**Minimum direct gap, electron affinity and ionisation energy of films with (11-20) faces**

The table below lists the minimum direct gap, electron affinity and ionisation energy of 16 films with (11-20) faces, as calculated with PBE+D3 in SIESTA. These calculations start from structures that had already been relaxed with PBEsol.

| crystal | crystal structure | film | minimum direct gap (eV) | electron affinity (eV) | ionisation energy (eV) |
|---|---|---|---|---|---|
| MgZn2CdO4(11-20) | P3m1 | 6.6 Å | 1.618 | 4.02 | 5.635 |
| SrClF(11-20) | P6_3/mmc | 4.1 Å | 5.875 | 1.38 | 7.251 |
| Hg2TeSe(11-20) | R3m | 6.7 Å | 1.139 | 3.82 | 4.962 |
| MgGeN2(11-20) | P3m1 | 9.6 Å | 0.756 | 3.84 | 4.601 |
| MgCdTeS(11-20) | P3m1 | 8.6 Å | 2.133 | 3.59 | 5.726 |
| Al3AsP2(11-20) | P3m1 | 7.8 Å | 1.415 | 4.18 | 5.432 |
| GaBSbAs(11-20) | R3m | 7.7 Å | 0.991 | 4.16 | 4.818 |
| Al3Ga2SbAs4(11-20) | R3m | 6.1 Å | 0.156 | 4.81 | 4.968 |
| GaIn3P4(11-20) | R3m | 10.2 Å | 1.379 | 3.98 | 5.068 |
| Ga5AsP4(11-20) | R3m | 3.9 Å | 2.086 | 3.59 | 5.407 |
| Zn5Se2S3(11-20) | R3m | 7.7 Å | 2.807 | 3.27 | 6.074 |
| ZnGeN2(11-20) | R3m | 4.8 Å | 0.887 | 4.86 | 5.472 |
| AlGaO3(11-20) | R3c | 9.8 Å | 2.264 | 4.76 | 7.021 |
| In5BiSb4(11-20) | R3m | 7.0 Å | 0.482 | 4.18 | 4.341 |
| Zn2TeSe(11-20) | R3m | 4.1 Å | 2.910 | 2.58 | 5.494 |
| ZnHgO2(11-20) | P3m1 | 6.7 Å | 1.392 | 4.59 | 5.921 |

A higher ionisation energy is, for the most part, accompanied by a larger minimum direct gap. One departure concerns ZnGeN2(11-20) and GaIn3P4(11-20). With an ionisation energy of 5.472 eV, ZnGeN2(11-20) exceeds GaIn3P4(11-20) (5.068 eV), while its minimum direct gap, at 0.887 eV, is smaller than that of GaIn3P4(11-20), at 1.379 eV. Of the crystals listed, SrClF(11-20) has the highest ionisation energy, at 7.251 eV, and In5BiSb4(11-20) the lowest ionisation energy, at 4.341 eV.